## Electron affinity and band gap in films with (010) faces

Calculations with PBE+D3(BJ) in SIESTA provide the electron affinity and band gap of the 9 films with (010) faces compiled below. Geometries were taken from a prior relaxation with PBE.

```
crystal,crystal structure,film,electron affinity (eV),band gap (eV)
Al4SbAsP2(010),Cm,10.1 Å,4.363,0.69
Ga2InN3(010),Cm,5.0 Å,4.304,0.65
CuAgS(010),Cmcm,13.7 Å,4.259,0.54
Ga2S3(010),Cc,13.1 Å,4.215,1.78
GaIn2Sb2As(010),Cm,9.0 Å,3.721,0.89
Ga5Sb2As3(010),Cm,4.2 Å,3.607,1.35
GaInS3(010),Cm,3.8 Å,3.571,2.37
ZnSiN2(010),Pna2_1,15.8 Å,3.357,2.67
Sb4Te5Se(010),Cm,4.2 Å,3.345,1.51
```

The data show a tendency for the band gap to be smaller in crystals whose electron affinity is larger. The tendency does not hold for Al4SbAsP2(010) relative to CuAgS(010): with 4.363 eV against 4.259 eV, Al4SbAsP2(010) has the larger electron affinity, but its band gap of 0.69 eV is larger than that of CuAgS(010), 0.54 eV. Ga2S3(010) and Ga5Sb2As3(010) do not follow the tendency either. The electron affinity of Ga2S3(010) (4.215 eV) is larger than that of Ga5Sb2As3(010) (3.607 eV), and the band gap of Ga2S3(010) (1.78 eV) is nevertheless larger than that of Ga5Sb2As3(010) (1.35 eV). The smallest electron affinity in the table is that of Sb4Te5Se(010) (3.345 eV), and the largest electron affinity is that of Al4SbAsP2(010) (4.363 eV). With almost equal electron affinity, 3.357 eV for ZnSiN2(010) and 3.345 eV for Sb4Te5Se(010), the two crystals still differ markedly in band gap, at 2.67 eV and 1.51 eV.